Calculated distance to the site's neighbours, substitution energy, change in volume per atom and density of states near the Fermi level for point defects in crystals that contain carbon

For 10 point defects in crystals that contain carbon, the table gives the distance to the site's neighbours, substitution energy, change in volume per atom and density of states near the Fermi level as calculated with HSE06. The calculations were run in the unnamed code.

| crystal | crystal structure | defect | mean distance to neighbours (Å) | substitution energy (eV) | change in volume (%) | DOS within 0.4 eV of the Fermi level (states/eV per atom) |
|---|---|---|---|---|---|---|
| Ti10Ga6C | P-31m | Zn-doped, cell of 51 atoms | 2.834 | 1.178 | 0.036 | 0.60 |
| Sc2C | CdI2 type | N-doped, cell of 27 atoms | 2.256 | -2.336 | -1.420 | 0.58 |
| Mo2C | P-31m | N-doped, cell of 27 atoms | 2.079 | -0.433 | -0.323 | 0.52 |
| GaMo2C | P6_3/mmc | V-doped, cell of 32 atoms | 2.001 | -1.104 | -0.721 | 0.44 |
| Hf8CN4 | R-3m | As-doped, cell of 26 atoms | 2.470 | 3.923 | 4.518 | 0.35 |
| Ta2GaC | P6_3/mmc | V-doped, cell of 32 atoms | 2.063 | 0.215 | -0.956 | 0.30 |
| Ti2GaC | P6_3/mmc | N-doped, cell of 32 atoms | 2.079 | -1.872 | -0.732 | 0.26 |
| Ti5Al2C3 | R-3m | Si-doped, cell of 40 atoms | 2.935 | -0.343 | -0.885 | 0.24 |
| TaC | rock salt | Bi-doped, cell of 54 atoms | 2.321 | 7.749 | 1.577 | 0.21 |
| YC2 | I4/mmm | N-doped, cell of 24 atoms | 1.312 | -0.891 | -0.700 | 0.20 |

The change in volume per atom ranges from -1.420 % for N-doped Sc2C to 4.518 % for As-doped Hf8CN4. Crystals with a larger change in volume per atom mostly have a higher substitution energy as well. V-doped GaMo2C and V-doped Ta2GaC go against this. The change in volume per atom of V-doped GaMo2C is larger (-0.721 % against -0.956 %), but its substitution energy is lower than that of V-doped Ta2GaC (-1.104 eV against 0.215 eV). These are neutral defects, and the energies count atoms as exchanged with the pure elements.